The values of substitution energy and change in volume per atom in this table are calculated, not measured. They come from r2SCAN runs in the unnamed plane-wave code for 13 lead-doped crystals.

```json
[
  {"crystal": "ZnGa2O4", "crystal structure": "spinel", "defect": "Pb-doped, cell of 28 atoms", "substitution energy (eV)": 4.811, "change in volume (%)": 5.18},
  {"crystal": "Al2Ru", "crystal structure": "Fddd", "defect": "Pb-doped, cell of 48 atoms", "substitution energy (eV)": 3.571, "change in volume (%)": 1.75},
  {"crystal": "In2Si2O7", "crystal structure": "Fd-3m", "defect": "Pb-doped, cell of 44 atoms", "substitution energy (eV)": 3.216, "change in volume (%)": 1.44},
  {"crystal": "Sc2InN3", "crystal structure": "P-3m1", "defect": "Pb-doped, +3% biaxial strain in the (0001) plane, cell of 24 atoms", "substitution energy (eV)": 2.813, "change in volume (%)": 1.50},
  {"crystal": "GaAlP2", "crystal structure": "P3m1", "defect": "Pb-doped, cell of 36 atoms", "substitution energy (eV)": 2.760, "change in volume (%)": 2.31},
  {"crystal": "MgGaInO4", "crystal structure": "R3m", "defect": "Pb-doped, cell of 28 atoms", "substitution energy (eV)": 2.740, "change in volume (%)": 2.35},
  {"crystal": "AlRu", "crystal structure": "CsCl type", "defect": "Pb-doped, cell of 32 atoms", "substitution energy (eV)": 2.235, "change in volume (%)": 2.59},
  {"crystal": "BaMg2Ge2", "crystal structure": "I4/mmm", "defect": "Pb-doped, cell of 25 atoms", "substitution energy (eV)": 1.085, "change in volume (%)": 2.09},
  {"crystal": "Ti5Sn3", "crystal structure": "P6_3/mcm", "defect": "Pb-doped, cell of 32 atoms", "substitution energy (eV)": 0.761, "change in volume (%)": 0.41},
  {"crystal": "ZrTiInN", "crystal structure": "P-6m2", "defect": "Pb-doped, cell of 32 atoms", "substitution energy (eV)": 0.616, "change in volume (%)": 0.43},
  {"crystal": "BaBiO3", "crystal structure": "R-3", "defect": "Pb-doped, cell of 30 atoms", "substitution energy (eV)": 0.452, "change in volume (%)": -0.74},
  {"crystal": "GaInTe2", "crystal structure": "I4/mcm", "defect": "Pb-doped, cell of 32 atoms", "substitution energy (eV)": 0.234, "change in volume (%)": -0.31},
  {"crystal": "Ag6Au7", "crystal structure": "R-3m", "defect": "Pb-doped, cell of 52 atoms", "substitution energy (eV)": 0.016, "change in volume (%)": 1.03}
]
```

The substitution energy ranges from 0.016 eV for Pb-doped Ag6Au7 to 4.811 eV for Pb-doped ZnGa2O4. The substitution energy and the change in volume per atom tend to rise together. Some crystals do not follow this. Compare Pb-doped Al2Ru with Pb-doped AlRu. The substitution energy of Pb-doped Al2Ru is higher, at 3.571 eV versus 2.235 eV. Its change in volume per atom, at 1.75 % versus 2.59 %, is smaller all the same. Pb-doped In2Si2O7 and Pb-doped MgGaInO4 form a further exception. Pb-doped In2Si2O7 has the higher substitution energy, 3.216 eV against 2.740 eV, yet its change in volume per atom is smaller, 1.44 % against 2.35 %. Each defect is neutral. The pure elements serve as the source and sink of atoms in the energies.